## Computed formation energy, mean nearest-neighbour distance and density for crystals that contain silver

The table below lists the formation energy, mean nearest-neighbour distance and density of 9 crystals that contain silver, calculated at the PBE level with VASP.

```
crystal      structure  formation energy (eV/atom)  mean nearest-neighbour distance (Å)  density (g/cm³)
AgAu3S2           C2/m                      0.0878                               2.3810              9.2
In2CuAg3Sn2         Pm                      0.0355                               2.8164              8.2
AgAu            P4/mmm                     -0.0595                               2.9097             14.2
GaCu2Ag3Pd2       Pmmm                     -0.1452                               2.6975              9.9
Zn8Ag3Au5        Pm-3m                     -0.1604                               2.7515             11.8
Al3CuAg3Pt        P4mm                     -0.1838                               2.6904              8.7
In2CuAgSe4        Aem2                     -0.4014                               2.5042              5.4
In3Ag5O4          Cmmm                     -0.4582                               2.3479              7.4
NaAg4I5           C2/m                     -0.4886                               3.0654              6.0
```

The mean nearest-neighbour distance ranges from 2.3479 Å for In3Ag5O4 to 3.0654 Å for NaAg4I5. In this set of crystals, knowing the density gives little indication of the mean nearest-neighbour distance.